## Crystals of space group P6_3/mmc that contain nickel: calculated formation energy, density of states near the Fermi level and density

I calculated the formation energy, density of states near the Fermi level and density of 10 crystals of space group P6_3/mmc that contain nickel with PBEsol in VASP and list the results in the table below. The mean atomic mass in the table is not a result of the calculations but follows directly from each formula.

| crystal | formation energy (eV/atom) | mean atomic mass (u) | DOS within 0.2 eV of the Fermi level (states/eV per atom) | density (g/cm³) |
|---|---|---|---|---|
| TiNi2Sb | -0.470 | 71.8 | 0.7 | 8.33 |
| LiTlNi2 | 0.051 | 82.2 | 0.6 | 9.65 |
| HfNi2Sb | -0.584 | 104.4 | 0.7 | 11.35 |
| MnNi2Sb | -0.083 | 73.5 | 0.6 | 8.68 |
| ZrNi2Sb | -0.622 | 82.6 | 0.7 | 8.84 |
| Ni2Ge | -0.342 | 63.3 | 0.6 | 9.20 |
| NiRu2 | 0.092 | 86.9 | 1.1 | 11.54 |
| TaNi3 | -0.365 | 89.3 | 0.5 | 12.48 |
| BaNiS3 | -0.987 | 58.4 | 0.4 | 4.75 |
| MnNiGe | -0.265 | 62.1 | 0.7 | 8.60 |

In general, the mean atomic mass is higher where the density is higher, although the trend is not strict. Compare Ni2Ge and MnNi2Sb. The density of Ni2Ge is higher (9.20 g/cm³ against 8.68 g/cm³), but its mean atomic mass is lower (63.3 u against 73.5 u), contrary to the tendency. For MnNi2Sb, the volume per atom is 14.061 Å³, compared with 11.428 Å³ for Ni2Ge. As density is mean atomic mass over volume per atom, this larger volume explains why MnNi2Sb is the less dense crystal even though its atoms are heavier. The density increases monotonically in the series TiNi2Sb 8.33 g/cm³, ZrNi2Sb 8.84 g/cm³, HfNi2Sb 11.35 g/cm³.